**Computed band gap, formation energy and mean nearest-neighbour distance of selected crystals of space group R3**

For 12 crystals of space group R3, we calculated the band gap, formation energy and mean nearest-neighbour distance with r2SCAN, using VASP, and collect the results in the following table. Not all of these crystals are necessarily possible to make. Calculations like these cannot settle that, and some are known only on paper.

```
crystal     band gap (eV)  formation energy (eV/atom)  mean nearest-neighbour distance (Å)
YAl3O6               5.89                      −3.427                                1.903
ScAl3O6              5.73                      −3.446                                1.883
Mg3SeS2              3.80                      −1.593                                2.466
NaLiTaNbO6           3.72                      −2.874                                1.965
K6NbAsSe8            1.77                      −1.147                                2.717
Ga5InN6              1.75                      −0.562                                1.966
SiGe7                0.00                       0.186                                2.447
AlRuBi2O6            0.00                      −1.676                                2.019
Co4Se7S              0.00                      −0.270                                2.365
RuMo3Ge4             0.00                      −0.102                                2.478
TiNi8Si6Ge           0.00                      −0.386                                2.341
Ru3MoGe4             0.00                      −0.195                                2.452
```

Looking down the table, one sees that the mean nearest-neighbour distance mostly follows the formation energy: crystals with a higher formation energy usually have a larger mean nearest-neighbour distance. A comparison of SiGe7 with K6NbAsSe8 runs against this tendency: SiGe7 has a higher formation energy (0.186 eV/atom against −1.147 eV/atom), and yet its mean nearest-neighbour distance, 2.447 Å, is smaller than the 2.717 Å of K6NbAsSe8. Co4Se7S and Mg3SeS2 are likewise an exception, since Co4Se7S has the higher formation energy, −0.270 eV/atom compared with −1.593 eV/atom, but a mean nearest-neighbour distance that is smaller: 2.365 Å compared with 2.466 Å. The mean nearest-neighbour distance is largest for K6NbAsSe8 (2.717 Å) and smallest for ScAl3O6 (1.883 Å).